The gap between filled and empty levels, maximum shift of a host atom and outward shift of the neighbours shown here for 10 tellurium vacancies are calculated values. VASP was used, with PBE as the method.

```
crystal,crystal structure,defect,gap between filled and empty levels (eV),max. shift of a host atom (Å),mean outward shift of neighbours (Å)
Na5AgTeO2,P4/mmm,"Te vacancy, cell of 35 atoms",0.13,0.074,0.035
GeSnSb4Te8,P1,"Te vacancy (site 3 of 8), cell of 27 atoms",0.00,0.592,-0.018
GeSb4Te4,P-3m1,"Te vacancy (6-fold site), cell of 35 atoms",0.02,0.198,-0.038
Sb2Te3,–,"Te vacancy (3-fold site), sheet, cell of 34 atoms",0.29,0.101,-0.067
Sb6Te8Se,Cm,"Te vacancy (site 2 of 8), cell of 29 atoms",0.18,0.751,-0.113
Bi2Te2S,–,"Te vacancy, sheet, cell of 34 atoms",0.78,0.370,-0.154
Cd2HgTe3,I-4m2,"Te vacancy (next to 2 Cd and 2 Hg), cell of 29 atoms",0.61,2.405,-0.206
Cd3TeSeS,P3m1,"Te vacancy (site 2 of 2), cell of 35 atoms",0.19,0.682,-0.356
HgZnTe2,P3m1,"Te vacancy (site 3 of 6), cell of 35 atoms",0.18,0.763,-0.357
ZnCdTe2,R3m,"Te vacancy (next to 3 Cd and 1 Zn), cell of 27 atoms",1.17,0.776,-0.386
```

For the Te vacancy in Cd2HgTe3, a maximum shift of a host atom of 2.405 Å is calculated, which is the largest in the table. The smallest maximum shift of a host atom is that of the Te vacancy in Na5AgTeO2, 0.074 Å. In general, the maximum shift of a host atom is smaller where the outward shift of the neighbours is larger.

The Te vacancy in GeSnSb4Te8 and the Te vacancy in Sb2Te3 go against this. Although the outward shift of the neighbours of the Te vacancy in GeSnSb4Te8 (-0.018 Å) is larger than that of the Te vacancy in Sb2Te3 (-0.067 Å), a larger maximum shift of a host atom is obtained for the Te vacancy in GeSnSb4Te8: 0.592 Å against 0.101 Å. Another exception is given by the Te vacancy in Cd2HgTe3 and the Te vacancy in HgZnTe2. The larger outward shift of the neighbours is found for the Te vacancy in Cd2HgTe3 (-0.206 Å against -0.357 Å), but its maximum shift of a host atom of 2.405 Å is larger than the 0.763 Å of the Te vacancy in HgZnTe2. The mean maximum shift of a host atom is 1.288 Å for the 3 crystals that contain cadmium and 0.407 Å for all others.